Mean nearest-neighbour distance and effective electron mass of crystals that contain arsenic

Listed below are 18 crystals that contain arsenic together with their mean nearest-neighbour distance and effective electron mass. These quantities were computed at the LAK level, and VASP 6.6.1 was used for all calculations.

```
crystal              mean nearest-neighbour distance (Å)  electron mass (mₑ)
Sr3AsBr3 (Pm-3m)                                    3.14                0.42
Sr2CaAsBr3 (P4/mmm)                                 3.07                0.44
SrCa2AsBr3 (P4/mmm)                                 3.02                0.44
Sr3Si2As4 (C2/c)                                    2.64                0.46
Al3Sb2As (P3m1)                                     2.60                0.14
AlIn3As4 (Pm)                                       2.58                0.06
Al2SbAs (P-4m2)                                     2.57                0.19
Al4SbAs3 (P-43m)                                    2.53                0.21
GaInAsP (P-4m2)                                     2.52                0.07
GaAlAs2 (P3m1)                                      2.49                0.11
Ga4SbAs2P (P-42m)                                   2.48                0.06
Al2InAsP2 (P3m1)                                    2.45                0.37
Ga4As3P (Cm)                                        2.45                0.09
Al4AsP3 (P-43m)                                     2.40                0.32
ScAsO4 (Cmmm)                                       1.88                0.37
AlBAsN (P3m1)                                       1.81                0.26
Mg2As2O7 (C2/m)                                     1.76                0.41
Na2AsPH8O10 (Pm)                                    1.27                0.57
```

Within this set, the mean nearest-neighbour distance and the effective electron mass appear to be unrelated. Averaged over the 4 crystals that contain gallium, the effective electron mass is 0.08 mₑ. For the rest of the table, the average is 0.33 mₑ. For GaAlAs2 and Al2InAsP2, the mean nearest-neighbour distance is practically identical, at 2.49 Å and 2.45 Å, whereas the effective electron mass differs markedly, at 0.11 mₑ and 0.37 mₑ.